### Calculated transverse speed of sound and density of crystals that contain antimony

The following table gives transverse speed of sound and density for each of 18 crystals that contain antimony, as calculated at the PET-OMAD-S level in UPET.

\begin{tabular}{lrr}
\hline
crystal & transverse speed of sound (km/s) & density (g/cm³) \\
\hline
LuNiSb (half-Heusler) & 2.341 & 9.892 \\
Sn4SbAs3 (Pm-3m) & 2.001 & 6.939 \\
B5Sb4As (R3m) & 3.445 & 6.027 \\
Mg4Cu4Sn3Sb (P-43m) & 2.515 & 5.924 \\
In2BSb2P (P3m1) & 2.121 & 5.592 \\
Ga2In2Sb3P (R3m) & 1.965 & 5.456 \\
Ga3InSb3P (R3m) & 2.171 & 5.414 \\
AlSb (NiAs type) & 1.790 & 5.353 \\
Ga3In3Sb2AsP3 (Cm) & 2.338 & 5.178 \\
Li2YSbTeSe3 (Pm) & 2.011 & 5.162 \\
Al2GaIn2Sb5 (Cm) & 2.125 & 5.146 \\
NaSbO3 (R-3) & 2.700 & 4.831 \\
AlIn2SbP2 (P3m1) & 2.284 & 4.641 \\
Al8Bi2SbAs5 (I-42m) & 2.551 & 4.573 \\
Al3Ga3SbAs3P2 (Cm) & 2.994 & 4.251 \\
Li3SbO4 (Pmn2\_1) & 2.863 & 3.757 \\
Mg3Sb2As2P2 (P-42m) & 1.226 & 3.705 \\
Al6SbAs2P3 (P3m1) & 3.224 & 3.234 \\
\hline
\end{tabular}

Of all entries, Mg3Sb2As2P2 shows the lowest transverse speed of sound, 1.226 km/s, and B5Sb4As the highest, 3.445 km/s. In this table, the density and the transverse speed of sound show no clear relation to each other. Although Li3SbO4 and Mg3Sb2As2P2 are very close in density, at 3.757 g/cm³ and 3.705 g/cm³, their values of the transverse speed of sound, 2.863 km/s and 1.226 km/s, are clearly apart.